We ran WC calculations in GPAW 26.7.0 for 14 crystals that contain sulfur. The table shows the resulting volume per atom and band gap. Band gaps calculated with WC tend to be smaller than measured ones.

| crystal | structure | volume per atom (Å³) | band gap (eV) |
|---|---|---|---|
| Sn2SeS | P4/mmm | 24.9 | 0.000 |
| LaS | rock salt | 24.6 | 0.000 |
| LiSbS2 | P4/mmm | 19.5 | 0.000 |
| NbS | zinc blende | 20.2 | 0.000 |
| Hg2SnS3 | P-3m1 | 21.3 | 0.000 |
| TiSF2 | P4/mmm | 17.4 | 0.152 |
| HfSnS4 | Imma | 22.9 | 0.323 |
| PtS | P4_2/mmc | 18.4 | 0.403 |
| HfS2 | Fd-3m | 22.3 | 0.424 |
| ZrSF2 | P4/mmm | 20.9 | 1.188 |
| LiIn2AgS4 | I-4 | 23.2 | 1.191 |
| Ca2ZrHfS6 | R3 | 23.1 | 1.484 |
| HfSF2 | P4/mmm | 20.6 | 1.516 |
| K2S | antifluorite | 32.9 | 2.404 |

The band gap and the volume per atom show no clear relation in this table.